Using VASP 6.6.1 with r2SCAN, density of states near the Fermi level and maximum shift of a host atom were calculated for 16 oxygen interstitials. The table gives the results.

| crystal | crystal structure | defect | DOS within 0.4 eV of the Fermi level (states/eV per atom) | max. shift of a host atom (Å) |
|---|---|---|---|---|
| Ir2P | antifluorite | O interstitial, cell of 25 atoms | 0.35 | 0.052 |
| Re2C | P6_3/mmc | O interstitial, cell of 25 atoms | 0.34 | 0.133 |
| HfIr3 | Cu3Au type | O interstitial, cell of 33 atoms | 0.59 | 0.145 |
| NbN | WC type | O interstitial, cell of 37 atoms | 0.08 | 0.147 |
| TaWMo2Si8 | Pmmm | O interstitial, cell of 25 atoms | 0.18 | 0.162 |
| HfB2 | P6/mmm | O interstitial, cell of 25 atoms | 0.13 | 0.180 |
| W3MoSi8 | Cmmm | O interstitial, cell of 25 atoms | 0.14 | 0.209 |
| Si2GeC | R3m | O interstitial, cell of 29 atoms | 0.09 | 0.243 |
| Pt | fcc | O interstitial, cell of 28 atoms | 1.32 | 0.246 |
| BaAl9Fe2 | P6/mmm | O interstitial, cell of 25 atoms | 0.43 | 0.259 |
| WSi2 | I4/mmm | O interstitial, cell of 28 atoms | 0.16 | 0.267 |
| HfTiCN | R3m | O interstitial, cell of 29 atoms | 0.23 | 0.305 |
| WSi4C5 | R3m | O interstitial, cell of 41 atoms | 0.14 | 0.679 |
| Al2PN | R-3m | O interstitial, cell of 29 atoms | 0.10 | 0.737 |
| Cs2TaBr6 | Fm-3m | O interstitial, cell of 37 atoms | 0.60 | 0.854 |
| Ba2TiNbO6 | P4/mmm | O interstitial, cell of 31 atoms | 0.13 | 2.147 |

Between the O interstitial in Ir2P (0.052 Å) and the O interstitial in Ba2TiNbO6 (2.147 Å) lies the whole spread of maximum shift of a host atom in this table. For these entries, density of states near the Fermi level and maximum shift of a host atom appear unrelated.